## Calculated density, mean nearest-neighbour distance and formation energy of crystals that contain selenium

Each row of the table corresponds to one of 10 crystals that contain selenium and gives its density, mean nearest-neighbour distance and formation energy. The values were calculated with PBE+D3(BJ) using VASP.

```
crystal      structure  density (g/cm³)  mean nearest-neighbour distance (Å)  formation energy (eV/atom)
Ge2SeS3             Cm             3.40                                2.269                       -0.33
NbW3SeS7            Cm             7.31                                2.422                       -0.95
Zr2Pt3Se8S2      P-3m1             7.55                                2.551                       -0.82
Ta3WSe8           Imm2             8.95                                2.574                       -0.73
In2SeS             R3m             5.11                                2.598                       -0.53
Sc2Te2Se          R-3m             5.44                                2.816                       -1.35
Sb6TeSe5          P3m1             6.32                                2.884                       -0.21
Sb2As2Te5Se        R3m             6.51                                2.909                       -0.09
Sb2TeSe2           R3m             6.30                                2.909                       -0.23
Bi2Sb2Te5Se         Pm             7.21                                2.969                       -0.20
```

The mean nearest-neighbour distance ranges from 2.269 Å for Ge2SeS3 up to 2.969 Å for Bi2Sb2Te5Se. The formation energies and mean nearest-neighbour distances in the table broadly rise together, so that a crystal with a higher formation energy usually also has a larger mean nearest-neighbour distance. An example that runs the other way is Ge2SeS3, whose formation energy of -0.33 eV/atom is higher than the -1.35 eV/atom of Sc2Te2Se, while its mean nearest-neighbour distance, 2.269 Å, is smaller than the 2.816 Å found for Sc2Te2Se.